Calculation results for crystals of space group P3m1 that contain phosphorus, lattice parameter c, band gap and density

This table holds calculated lattice parameter c, band gap and density for 8 crystals of space group P3m1 that contain phosphorus. The method was HSE06, run in the unnamed plane-wave code.

| crystal | c (Å) | band gap (eV) | density (g/cm³) |
|---|---|---|---|
| Ga6SbAs4P | 19.9669 | 0.39 | 5.14 |
| In4AsP3 | 13.7898 | 1.05 | 4.94 |
| AlIn5As3P3 | 20.5581 | 1.09 | 4.87 |
| AlIn3P3N | 12.9318 | 0.00 | 4.59 |
| Al2Ga4Sb3P3 | 20.3528 | 0.24 | 4.44 |
| AlIn3P4 | 13.4472 | 1.88 | 4.23 |
| Al2Ga4As3P3 | 19.4286 | 1.82 | 4.16 |
| Al6SbAs4P | 19.9566 | 1.23 | 3.62 |

AlIn5As3P3 has the largest lattice parameter c in the table, at 20.5581 Å. AlIn3P3N has the smallest, at 12.9318 Å. No clear trend links the lattice parameter c to the density in these crystals. Of the crystals listed, 4 contain indium. Their lattice parameter c averages 15.1817 Å, against 19.9262 Å for the others.

Some of these crystals exist only on paper. Calculations of this kind do not show which can be made.